Below are the surface energy and mean nearest-neighbour distance of 16 films that contain tantalum. The values come from SevenNet-0 calculations done in SevenNet, not from measurement.

```
crystal         crystal structure    film  surface energy (J/m²)  mean nearest-neighbour distance (Å)
TaNb(010)                    Cmmm  13.9 Å                  2.348                               2.8065
TaSi3C4(11-20)               P3m1   7.9 Å                  2.270                               1.8680
Hf2TaC3(001)               I4/mmm   6.8 Å                  1.671                               2.2271
TaNb3V2C6(100)               C2/m   4.6 Å                  2.858                               2.1053
TaPbSe2(11-20)              P-6m2   5.2 Å                  0.529                               2.6709
Ta2O5(010)                   Pmmn   6.6 Å                  0.613                               1.9390
Ta2NbN3(10-10)              P-62m  18.0 Å                  1.921                               2.0937
TaNbAl6(010)                 C2/m   7.7 Å                  1.515                               2.7124
HfTaC2(11-20)                R-3m   7.9 Å                  2.949                               2.1811
LuTaO4(010)                  C2/c   5.4 Å                  1.238                               1.9234
TaNb3N4(11-20)              P-6m2   7.4 Å                  1.540                               2.1312
TiTaCN(11-20)                 R3m   4.6 Å                  2.627                               2.1042
Ta5NbC6(010)                 C2/m   9.5 Å                  2.763                               2.1685
TaCo2Mo(110)                 Pmmm   6.5 Å                  1.938                               2.5427
Ta2VC3(010)                  C2/c  13.9 Å                  2.655                               2.1249
TiTaW2(010)                  Cmm2   4.5 Å                  2.473                               2.6040
```

The largest mean nearest-neighbour distance belongs to TaNb(010), at 2.8065 Å. The smallest belongs to TaSi3C4(11-20), at 1.8680 Å. The surface energy does not follow the mean nearest-neighbour distance in any clear way in this set. The mean nearest-neighbour distance barely separates TaNb3N4(11-20) and TiTaCN(11-20), at 2.1312 Å and 2.1042 Å. The surface energy does: 1.540 J/m² against 2.627 J/m².